# Minimum direct gap and effective hole mass for a set of crystals that contain oxygen

Given: the minimum direct gap and effective hole mass of 9 crystals that contain oxygen, as calculated with mBJ in VASP 6.6.1. The geometries come from an earlier relaxation with another method, r2SCAN. Only the mean atomic mass is taken from the formula. The calculations do not supply it.

| crystal | structure | minimum direct gap (eV) | mean atomic mass (u) | hole mass (mₑ) |
|---|---|---|---|---|
| HfSnO3 | cubic perovskite | 2.58 | 69.04 | 0.5 |
| Ba3TiSn2O9 | P4/mmm | 2.78 | 56.08 | 2.1 |
| Si2SnPbO8 | Imm2 | 2.81 | 42.51 | 1.8 |
| ZrSn2Pb3O9 | Pmm2 | 3.07 | 72.95 | 0.9 |
| CsLuTi2O6 | Amm2 | 3.75 | 49.96 | 1.9 |
| LuTaO4 | P-4m2 | 4.30 | 69.99 | 1.7 |
| Ti2GeO6 | C222 | 4.65 | 29.37 | 3.2 |
| ZrHfO4 | Pc | 5.22 | 55.62 | 2.1 |
| LuScSi2O7 | C2/c | 5.51 | 35.28 | 2.7 |

As a tendency, the minimum direct gap is larger where the effective hole mass is larger. Ba3TiSn2O9 breaks this tendency: its effective hole mass is larger than that of LuTaO4 (2.1 mₑ against 1.7 mₑ), yet its minimum direct gap is smaller (2.78 eV against 4.30 eV). For the 4 crystals that contain tin, the mean minimum direct gap is 2.81 eV. For the rest it is 4.69 eV.